Crystals that contain copper, calculated mean nearest-neighbour distance and formation energy

For 12 crystals that contain copper, SevenNet 0.13.0 calculations at the SevenNet-0 level give the mean nearest-neighbour distance and formation energy shown below.

```json
[
  {"crystal": "La4AlCuO8", "structure": "C2/m", "mean nearest-neighbour distance (Å)": 2.095, "formation energy (eV/atom)": -2.968},
  {"crystal": "Na2CuAgO4", "structure": "Amm2", "mean nearest-neighbour distance (Å)": 2.010, "formation energy (eV/atom)": -0.841},
  {"crystal": "Al2CuIr", "structure": "P4/mmm", "mean nearest-neighbour distance (Å)": 2.615, "formation energy (eV/atom)": -0.644},
  {"crystal": "InCuSeS", "structure": "Cc", "mean nearest-neighbour distance (Å)": 2.400, "formation energy (eV/atom)": -0.467},
  {"crystal": "CuBr", "structure": "zinc blende", "mean nearest-neighbour distance (Å)": 2.467, "formation energy (eV/atom)": -0.331},
  {"crystal": "YCu5", "structure": "P6/mmm", "mean nearest-neighbour distance (Å)": 2.573, "formation energy (eV/atom)": -0.187},
  {"crystal": "MgCu2", "structure": "cubic Laves", "mean nearest-neighbour distance (Å)": 2.626, "formation energy (eV/atom)": -0.148},
  {"crystal": "Ni2CuSn", "structure": "Ama2", "mean nearest-neighbour distance (Å)": 2.552, "formation energy (eV/atom)": -0.147},
  {"crystal": "CuBiTe2", "structure": "R-3m", "mean nearest-neighbour distance (Å)": 2.928, "formation energy (eV/atom)": -0.109},
  {"crystal": "In8Cu2AgAu", "structure": "P422", "mean nearest-neighbour distance (Å)": 2.879, "formation energy (eV/atom)": -0.044},
  {"crystal": "FeNi2Cu", "structure": "P2/m", "mean nearest-neighbour distance (Å)": 2.453, "formation energy (eV/atom)": 0.041},
  {"crystal": "CuAg3", "structure": "P6_3/mmc", "mean nearest-neighbour distance (Å)": 2.823, "formation energy (eV/atom)": 0.074}
]
```

The largest mean nearest-neighbour distance belongs to CuBiTe2 (2.928 Å), the smallest to Na2CuAgO4 (2.010 Å). The mean nearest-neighbour distance is mostly larger where the formation energy is higher.

Against this tendency, the formation energy of FeNi2Cu exceeds that of Al2CuIr (0.041 eV/atom against -0.644 eV/atom), while its mean nearest-neighbour distance is smaller: 2.453 Å against 2.615 Å. The tendency also fails for CuAg3 and CuBiTe2. Although the formation energy of CuAg3 is higher (0.074 eV/atom against -0.109 eV/atom), its mean nearest-neighbour distance is smaller (2.823 Å against 2.928 Å).